**Crystals that contain tin: volume per atom and density of states near the Fermi level**

WC calculations in SIESTA supplied the volume per atom and density of states near the Fermi level of the 15 crystals that contain tin in the following table. Only the mean atomic mass is not a computed value. It is given by the formula of each crystal.

| crystal | structure | volume per atom (Å³) | DOS within 0.2 eV of the Fermi level (states/eV per atom) | mean atomic mass (u) |
|---|---|---|---|---|
| SnPb | NiAs type | 31.660 | 0.52 | 163.0 |
| HfSn | P2_13 | 22.181 | 0.84 | 148.6 |
| Lu2In3Sn3 | Pmm2 | 24.148 | 0.50 | 131.3 |
| CuAgPtSn | F-43m | 16.154 | 0.33 | 121.3 |
| SnSb | P4/mmm | 28.845 | 0.54 | 120.2 |
| NiAuPdSn | P3m1 | 17.872 | 0.51 | 120.2 |
| Ag3Sn | P6_3/mmc | 18.631 | 0.26 | 110.6 |
| Ag3Pd3Sn2 | R3m | 16.970 | 0.33 | 110.0 |
| Cu2SnTe3 | Imm2 | 28.800 | 0.15 | 104.8 |
| CuAgSn2 | Pnnm | 20.696 | 0.34 | 102.2 |
| Cu2AgPd3Sn2 | Pm | 15.652 | 0.36 | 99.0 |
| Cd2Sn2TeS3 | Pmmm | 23.784 | 0.20 | 85.8 |
| Cu3Sn | Pmmn | 14.038 | 0.26 | 77.3 |
| Ni3PdSi2Sn2 | Pm | 15.299 | 0.46 | 72.0 |
| Mg3Sn2As2O2 | I4/mmm | 18.018 | 0.05 | 54.7 |

The density of states near the Fermi level ranges from 0.05 states/eV per atom for Mg3Sn2As2O2 to 0.84 states/eV per atom for HfSn. On the whole, the density of states near the Fermi level is higher where the mean atomic mass is higher. The tendency fails for Ag3Sn relative to Ni3PdSi2Sn2: the mean atomic mass is higher for Ag3Sn (110.6 u, as against 72.0 u), whereas the density of states near the Fermi level is lower (0.26 states/eV per atom, as against 0.46 states/eV per atom).